## Calculated density of states near the Fermi level and work function for sheets that contain molybdenum

Below are 8 sheets that contain molybdenum, each with its density of states near the Fermi level and work function as calculated with r2SCAN+rVV10 in VASP. The geometries come from an earlier relaxation with r2SCAN+D3(BJ), not from the method used for the values.

\begin{tabular}{lrrr}
\hline
crystal & form & DOS within 0.2 eV of the Fermi level (states/eV per atom) & work function (eV) \\
\hline
ReMoS4 & single layer & 0.535 & 4.59 \\
WMoTe4 & single layer & 0.135 & 4.66 \\
MoTe2 & single layer & 0.175 & 4.70 \\
TaMoSe4 & single layer & 0.513 & 5.62 \\
NbMoSe4 & 2 layers & 0.551 & 5.73 \\
TaWMo2S8 & single layer & 0.239 & 5.92 \\
VWMoS6 & single layer & 0.376 & 5.93 \\
NbMoS4 & single layer & 0.452 & 6.19 \\
\hline
\end{tabular}

In this table the density of states near the Fermi level and the work function show no clear relation. The density of states near the Fermi level ranges from 0.135 states/eV per atom for WMoTe4 up to 0.551 states/eV per atom for NbMoSe4.